Crystals of space group C2/m that contain aluminium and their calculated volume per atom and density

Below are the volume per atom and density of 9 crystals of space group C2/m that contain aluminium. They were calculated with PBEsol. The program was SIESTA 5.4.2. Unlike the other columns, the mean atomic mass does not come from the calculations. It is read off the formula.

| crystal | mean atomic mass (u) | volume per atom (Å³) | density (g/cm³) |
|---|---|---|---|
| Ca2LiAl3 | 28.0 | 21.4 | 2.18 |
| Al5Ni4Cu | 43.3 | 12.8 | 5.61 |
| Li9Al4 | 13.1 | 16.4 | 1.33 |
| Ta3AlCo8 | 86.8 | 11.9 | 12.08 |
| Ta2NbAlCo8 | 79.4 | 11.9 | 11.05 |
| SrZrAl8 | 39.5 | 19.9 | 3.29 |
| Al6Cu2Rh | 43.5 | 16.3 | 4.43 |
| Al2Ni | 37.6 | 13.3 | 4.68 |
| TiTa2Al9 | 54.4 | 15.6 | 5.78 |

3 crystals in the table contain tantalum. Their mean volume per atom is 13.1 Å³. The mean for the other crystals is 16.7 Å³. Where the density is higher, the volume per atom is usually smaller.

Compare Ca2LiAl3 with Li9Al4. The density is higher for Ca2LiAl3 (2.18 g/cm³ against 1.33 g/cm³). The volume per atom is larger for Ca2LiAl3 (21.4 Å³ against 16.4 Å³). This runs against the tendency. Ca2LiAl3 is denser than Li9Al4, although its volume per atom is larger. The reason is the atomic mass. The mean atomic mass of Ca2LiAl3 is 28.0 u, against 13.1 u for Li9Al4. Since density is mean atomic mass over volume per atom, this explains the difference.